This table holds calculated density, mean nearest-neighbour distance and formation energy for 18 crystals that contain cobalt. The method was PBEsol, and the program was VASP. Mean atomic mass is a property of the formula, not an output of the calculations.

| crystal | density (g/cm³) | mean atomic mass (u) | mean nearest-neighbour distance (Å) | formation energy (eV/atom) |
|---|---|---|---|---|
| Mn2FeCoNi2Pt2 (P4mm) | 12.2 | 91.5 | 2.5175 | −0.043 |
| CoWSi (Pnma) | 12.2 | 90.3 | 2.3359 | −0.460 |
| CoCu9Pt2 (P4/mmm) | 11.8 | 85.1 | 2.5371 | −0.022 |
| CoNi6Pt (R-3m) | 11.3 | 75.8 | 2.3743 | 0.087 |
| Al2CoIr (Heusler) | 10.2 | 76.3 | 2.5285 | −0.793 |
| Fe4Co5NiRu2 (I4/mmm) | 9.8 | 64.9 | 2.4716 | 0.076 |
| Fe2CoSn3 (Cmmm) | 8.7 | 87.8 | 2.5741 | −0.084 |
| CoPd6PtSi8 (Pm) | 8.2 | 69.8 | 2.3913 | −0.641 |
| Zr3Co3SiGe2 (P-6) | 7.8 | 69.3 | 2.5162 | −0.772 |
| MnAlCo2 (P4/mmm) | 7.4 | 49.9 | 2.4215 | −0.327 |
| Al2CoNi3 (P4mm) | 7.2 | 48.2 | 2.4307 | −0.382 |
| Zr6AlGaCo (P-6) | 6.7 | 78.1 | 2.7348 | −0.402 |
| CdCoO2 (P3m1) | 6.3 | 50.8 | 2.0098 | −0.762 |
| SrCoAsO2 (P4/mmm) | 5.8 | 50.7 | 2.2387 | −0.735 |
| SrCo2P2 (I4/mmm) | 5.6 | 53.5 | 2.3793 | −0.906 |
| Ti3Al2Co2 (C2/m) | 5.4 | 45.1 | 2.5031 | −0.366 |
| ZrTi2CoSi4 (Pmm2) | 5.1 | 44.8 | 2.4455 | −0.535 |
| Ca4CoNiO6 (C2/m) | 4.3 | 31.2 | 2.0112 | −2.351 |

In most cases, where the mean atomic mass is higher, the density is higher. The trend fails for Zr6AlGaCo against Fe4Co5NiRu2. Mean atomic mass: 78.1 u and 64.9 u. Density: 6.7 g/cm³ and 9.8 g/cm³. The density of Zr6AlGaCo is lower despite the higher mean atomic mass. Zr6AlGaCo has a higher mean atomic mass than Fe4Co5NiRu2. Its volume per atom is larger, 19.328 Å³ against 11.022 Å³. Since density is mass over volume per atom, Zr6AlGaCo ends up less dense. Split the table by whether the crystals contain platinum. The 4 that do have a mean density of 10.9 g/cm³. The others have 7.3 g/cm³.